Calculations with PET-OMat-S in UPET yield the Young's modulus and Poisson's ratio of the 9 crystals of space group I-4 in the table.

| crystal | Young's modulus (GPa) | Poisson's ratio |
|---|---|---|
| ZrHf5N8 | 80.26 | 0.405 |
| BeCu2GeTe4 | 65.09 | 0.288 |
| Zn2SiSnP4 | 115.37 | 0.235 |
| Li2AlGaTe4 | 35.59 | 0.282 |
| In2HgS4 | 39.20 | 0.260 |
| AlTlAg2S4 | 44.11 | 0.363 |
| MnCuAgSiTe4 | 45.28 | 0.333 |
| HfSi4GeN8 | 232.84 | 0.316 |
| CoAg2SiTe4 | 35.65 | 0.367 |

No evident pattern links the Poisson's ratio to the Young's modulus among these crystals. Among the crystals, 3 contain silver. Their mean Poisson's ratio is 0.354, that of the others 0.298.